Below are lattice parameter a and Debye temperature of 10 crystals of space group Fm-3m that contain oxygen. All values come from HSE06 calculations run in the unnamed code.

\begin{tabular}{lrr}
\hline
crystal & a (Å) & elastic Debye temperature (K) \\
\hline
KBaTa2O6 & 8.0701 & 539.5 \\
Ba2TaGaO6 & 8.0484 & 479.2 \\
Ba2TiTaO6 & 8.0715 & 524.2 \\
Sr2ZrPdO6 & 8.0120 & 574.0 \\
KBaV2O6 & 7.6689 & 721.8 \\
Ca2SiGeO6 & 7.2953 & 869.2 \\
Ca2AlRuO6 & 7.5566 & 731.2 \\
Mg2Sc6O & 9.1044 & 472.2 \\
Ba2ZrPdO6 & 8.1512 & 532.1 \\
Ba2AlRuO6 & 7.8658 & 557.7 \\
\hline
\end{tabular}

The lattice parameter a is largest for Mg2Sc6O and smallest for Ca2SiGeO6, at 9.1044 Å and 7.2953 Å. In most cases a larger lattice parameter a comes with a lower Debye temperature. Ba2ZrPdO6 and Ba2TaGaO6 run against this: Ba2ZrPdO6 has the larger lattice parameter a (8.1512 Å against 8.0484 Å), yet its Debye temperature is higher, 532.1 K against 479.2 K.